The table lists the change in volume per atom, distance to the site's neighbours and density of states near the Fermi level of 11 point defects in crystals that contain tungsten, which we calculate with PBE+D3(BJ) in GPAW.

| crystal | crystal structure | defect | change in volume (%) | mean distance to neighbours (Å) | DOS within 0.4 eV of the Fermi level (states/eV per atom) |
|---|---|---|---|---|---|
| ReWMo2S8 | Pmm2 | 12.5% P | -3.36 | 2.422 | 0.35 |
| TiWTe2S2 | P-6m2 | 25% Cl | -2.57 | 2.459 | 0.43 |
| NbWTeSe3 | Pm | 16.7% P | -1.30 | 2.446 | 0.42 |
| NbWSe2S2 | P-6m2 | 12.5% As | -0.72 | 2.651 | 0.43 |
| Nb2WMoS8 | P3m1 | 12.5% Ta | 0.03 | 2.447 | 0.35 |
| TaWSe3S | P3m1 | 25% Nb | 0.88 | 2.525 | 0.47 |
| WMoTe2S2 | Pm | 12.5% Sb | 1.26 | 2.721 | 0.32 |
| VWS4 | P-6m2 | 6.25% Br | 1.50 | 2.543 | 0.32 |
| TaWMo2Se8 | P-6m2 | 16.7% Sb | 2.41 | 2.737 | 0.29 |
| TaWSe2S2 | P-6m2 | Bi-doped, cell of 24 atoms | 3.33 | 2.790 | 0.31 |
| TaWSe4 | P-6m2 | 25% Bi | 6.19 | 3.077 | 0.23 |

Of all entries, TaWSe4 with 25% Bi has the largest distance to the site's neighbours, at 3.077 Å, and ReWMo2S8 with 12.5% P has the smallest, at 2.422 Å. Where the distance to the site's neighbours is larger, the change in volume per atom is usually larger too. One exception involves NbWSe2S2 with 12.5% As and TaWSe3S with 25% Nb. The distance to the site's neighbours of NbWSe2S2 with 12.5% As is larger (2.651 Å against 2.525 Å), but its change in volume per atom is smaller (-0.72 % against 0.88 %). The 4 crystals that contain tantalum have a mean distance to the site's neighbours of 2.782 Å, the others one of 2.527 Å.